# Calculated basal-plane lattice thermal conductivity at 300 K, refractive index, elastic constant C33 and elastic constant C11 for crystals of space group I-4m2 that contain phosphorus

The table below lists the basal-plane lattice thermal conductivity at 300 K, refractive index, elastic constant C33 and elastic constant C11 of 8 crystals of space group I-4m2 that contain phosphorus. All values were calculated with PBEsol in VASP 6.6.1. It should be kept in mind that these calculations cannot tell whether every one of these crystals can be made. Some of them exist only on paper.

| crystal | basal-plane lattice thermal conductivity at 300 K (W/(m K)) | long-wavelength refractive index | C33 (GPa) | C11 (GPa) |
|---|---|---|---|---|
| Al2InAsP2 | 29.7 | 3.1 | 108 | 135.27 |
| Al3As2P | 48.6 | 3.0 | 113 | 140.88 |
| Al2GaAs2P | 31.8 | 3.2 | 113 | 142.00 |
| Al2InP3 | 33.5 | 3.0 | 113 | 143.20 |
| Al3AsP2 | 47.8 | 3.0 | 120 | 148.96 |
| AlGa2AsP2 | 31.0 | 3.3 | 122 | 152.66 |
| Al2GaP3 | 43.8 | 3.0 | 129 | 159.95 |
| B3PN2 | 225.6 | 2.8 | 568 | 612.57 |

AlGa2AsP2 has the highest refractive index in the table (3.3), while the lowest refractive index belongs to B3PN2 (2.8). Crystals with a higher basal-plane lattice thermal conductivity at 300 K mostly have a lower refractive index, although this is a tendency and not a strict rule. Al2GaAs2P departs from this tendency: its basal-plane lattice thermal conductivity at 300 K is higher than that of Al2InAsP2 (31.8 W/(m K) against 29.7 W/(m K)), yet its refractive index is higher (3.2 against 3.1). Taking only the 5 crystals that contain arsenic, the mean refractive index comes out as 3.1, compared with 2.9 for the remaining ones.